For 7 crystals of space group P-62m that contain lead, we calculated the lattice parameter a and density with PET-OMat-S in UPET 0.3.1, and the results are collected below. No calculation is needed for the mean atomic mass, which is fixed by the chemical formula.

```
crystal   mean atomic mass (u)  a (Å)  density (g/cm³)
LiMg10Pb                    38  5.531              2.7
Mg10ZnPb                    43  5.469              3.2
Mg10CdPb                    47  5.520              3.4
Mg10InPb                    47  5.552              3.3
Li6CoPb2                    57  7.993              5.1
CaCdPb                     120  7.854              6.9
YAgPb                      135  7.566              8.9
```

Crystals with a larger lattice parameter a mostly show a higher mean atomic mass as well, with some exceptions. One exception is Li6CoPb2 against YAgPb: Li6CoPb2 has the larger lattice parameter a (7.993 Å against 7.566 Å), yet its mean atomic mass is lower, at 57 u compared with 135 u. The lattice parameter a ranges from 5.469 Å for Mg10ZnPb up to 7.993 Å for Li6CoPb2.